For 8 crystals of the CsCl type, the table gives the heat capacity at 300 K and lattice parameter a. These are calculated values, obtained with PET-OMAD-S in UPET.

| crystal | isobaric heat capacity at 300 K (J/(K·mol of atoms)) | a (Å) |
|---|---|---|
| WMo | 23.65 | 3.141 |
| LuRu | 24.60 | 3.287 |
| CaCd | 24.90 | 3.767 |
| CaHg | 25.28 | 3.718 |
| MgHg | 25.34 | 3.435 |
| SrHg | 25.65 | 3.914 |
| BaHg | 25.66 | 4.096 |
| CsI | 26.52 | 4.502 |

There is a general tendency for a larger lattice parameter a to go with a higher heat capacity at 300 K. Do not expect it to hold for every pair. Compare CaCd with MgHg. The lattice parameter a is 3.767 Å for CaCd and 3.435 Å for MgHg, so CaCd has the larger lattice parameter a. Even so, its heat capacity at 300 K is lower: 24.90 J/(K·mol of atoms) against 25.34 J/(K·mol of atoms).